### Maximum atomic spin moment and maximum shift of a host atom of aluminium vacancies

I run r2SCAN calculations in VASP for 12 aluminium vacancies, and the table shows the resulting maximum atomic spin moment and maximum shift of a host atom.

```
crystal	crystal structure	defect	max. spin moment of an atom (μB)	max. shift of a host atom (Å)
Al2GaBAs4	Cm	Al vacancy (site 2 of 2), cell of 31 atoms	0.32	0.381
Al2O3	R-3	Al vacancy (site 1 of 3), cell of 39 atoms	0.32	0.137
TaAlO4	C2/m	Al vacancy, cell of 35 atoms	0.69	0.437
AlBN2	R3m	Al vacancy, cell of 63 atoms	0.61	0.165
Al3InO6	R3	Al vacancy (site 2 of 3), cell of 39 atoms	0.53	0.307
LuAl3O6	R3	Al vacancy (site 2 of 3), cell of 39 atoms	0.38	0.305
AlCl3	–	Al vacancy, sheet, cell of 31 atoms	0.40	0.732
InAlN2	P3m1	Al vacancy, cell of 35 atoms	0.49	0.403
AlIn2PN2	Cm	Al vacancy (next to 1 N), cell of 35 atoms	0.59	0.632
Al2SbAs	R3m	Al vacancy (next to 1 As and 3 Sb), cell of 27 atoms	0.12	0.359
AlGa2InO6	R3	Al vacancy, cell of 39 atoms	0.53	0.300
Al2GaN3	Cm	Al vacancy (site 4 of 4), cell of 35 atoms	0.52	0.239
```

The Al vacancy in AlCl3 has the largest maximum shift of a host atom in the table, 0.732 Å, and the Al vacancy in Al2O3 the smallest, 0.137 Å. The maximum shift of a host atom tells you little about the maximum atomic spin moment here. The two show no clear link in this table.